Results for point defects in crystals that contain tungsten: density of states near the Fermi level and substitution energy

Here are the density of states near the Fermi level and substitution energy of 10 point defects in crystals that contain tungsten. None of these values is taken from experiment: each comes from my own rVV10 calculation in the unnamed code.

```
crystal    crystal structure                      defect  DOS within 0.4 eV of the Fermi level (states/eV per atom)  substitution energy (eV)
ZrWTe2S2               P-6m2  As-doped, cell of 24 atoms                                                       0.53                       0.6
NbWSeS3                   Cm  Te-doped, cell of 24 atoms                                                       0.48                       0.9
Ta2W2TeS7               P3m1   V-doped, cell of 48 atoms                                                       0.48                      -0.4
NbWSe3S                 Pmm2   V-doped, cell of 24 atoms                                                       0.45                       0.7
WMoSn2S8                Pmm2  Ga-doped, cell of 24 atoms                                                       0.38                       0.0
NbW3Se8                P-6m2  As-doped, cell of 36 atoms                                                       0.38                       1.4
W2N3                P6_3/mmc   S-doped, cell of 40 atoms                                                       0.37                      -1.6
WMoTe4                P2_1/m  Ta-doped, cell of 24 atoms                                                       0.36                      -0.8
ReW3SeS7                P3m1  Te-doped, cell of 36 atoms                                                       0.23                       1.6
TaWO4                  P-6m2   V-doped, cell of 24 atoms                                                       0.19                       0.0
```

I looked for a connection between the substitution energy and the density of states near the Fermi level but see none that is clear.